# Summary of minimum optical phonon frequency and maximum zone-centre phonon frequency without LO shift for crystals of space group F-43m

For 14 crystals of space group F-43m, the minimum optical phonon frequency and maximum zone-centre phonon frequency without LO shift were calculated with SevenNet-0, using SevenNet, and are summarised in the table. Unlike the other values, the mean atomic mass was not calculated but taken from the formula.

| crystal | min. optical phonon at Γ (cm⁻¹) | mean atomic mass (u) | max. phonon at Γ, no LO shift (cm⁻¹) |
|---|---|---|---|
| TaNbW2 | 87 | 160.38 | 162 |
| YMgAuPb | 49 | 129.35 | 170 |
| LaCdCuPd | 23 | 105.32 | 104 |
| NbCo4W | 68 | 85.41 | 360 |
| AlAgRhRu | 83 | 84.71 | 221 |
| TiNbRuMo | 84 | 84.45 | 148 |
| KEuHfWO6 | −122 | 64.94 | 820 |
| LiEuHfWO6 | −201 | 61.72 | 855 |
| NaSrLaTeO6 | −225 | 47.31 | 776 |
| RbLaTiNbO6 | −164 | 46.11 | 707 |
| BeWO4 | −37 | 42.81 | 1034 |
| BaMgFeH6 | −587 | 24.84 | 1719 |
| SrMgFeH6 | −489 | 19.31 | 1930 |
| CaMgFeH6 | −345 | 14.03 | 2029 |

At the ends of the range of the minimum optical phonon frequency stand TaNbW2 (87 cm⁻¹) and BaMgFeH6 (−587 cm⁻¹). On the whole, the mean atomic mass is higher where the minimum optical phonon frequency is higher, although the tendency is not strict.

An exception is seen for TiNbRuMo and YMgAuPb: TiNbRuMo has the higher minimum optical phonon frequency of the two (84 cm⁻¹ against 49 cm⁻¹), yet its mean atomic mass is lower (84.45 u against 129.35 u). Another exception is given by BeWO4 and LiEuHfWO6. Although BeWO4 has a higher minimum optical phonon frequency than LiEuHfWO6, −37 cm⁻¹ versus −201 cm⁻¹, a mean atomic mass of 42.81 u is computed for it, which is lower than the 61.72 u of LiEuHfWO6. Imaginary phonon frequencies are listed as negative numbers in the table. Their presence means that the structure is not stable in this form. It should be kept in mind that some of these crystals are known only from calculations. Whether all of them can be made is not shown here.